For 13 crystals that contain gallium, the density and volume per atom listed here come from calculations with MACE-MPA-0, carried out in MACE. The mean atomic mass shown alongside follows from the formula alone and is not a calculated result.

| crystal | density (g/cm³) | volume per atom (Å³) | mean atomic mass (u) |
|---|---|---|---|
| Al2GaAs2P (I-4m2) | 3.740 | 22.5 | 51 |
| LiGaO2 (P4_12_12) | 3.849 | 11.7 | 27 |
| SrGa2Se4 (Cccm) | 4.623 | 27.9 | 78 |
| Al2GaIn3Sb3As3 (Pm) | 4.967 | 29.5 | 88 |
| AlGa2In9As12 (Cm) | 5.146 | 28.2 | 87 |
| AlGa7As5N3 (Cm) | 5.166 | 18.7 | 58 |
| GaIn3As4 (Cm) | 5.232 | 28.3 | 89 |
| Ga2TeSe (Ima2) | 5.234 | 27.4 | 87 |
| LiGa3 (Cu3Au type) | 5.285 | 17.0 | 54 |
| GaInCd2O5 (P6_3/mmc) | 6.386 | 14.1 | 54 |
| TiTaGaO6 (P4_2nm) | 6.599 | 11.0 | 44 |
| Mn6GaAuC2 (P4/mmm) | 8.566 | 12.0 | 62 |
| GaMo3 (Pm-3n) | 9.665 | 15.4 | 89 |

Of all the crystals listed, Al2GaIn3Sb3As3 has the largest volume per atom, namely 29.5 Å³, and TiTaGaO6 the smallest, namely 11.0 Å³. In most cases, the crystals with the larger volume per atom are also the ones with the higher mean atomic mass. The comparison between SrGa2Se4 and GaMo3 breaks the pattern. The volume per atom is 27.9 Å³ for SrGa2Se4 and 15.4 Å³ for GaMo3, but the mean atomic mass of SrGa2Se4, 78 u, is lower than the 89 u found for GaMo3.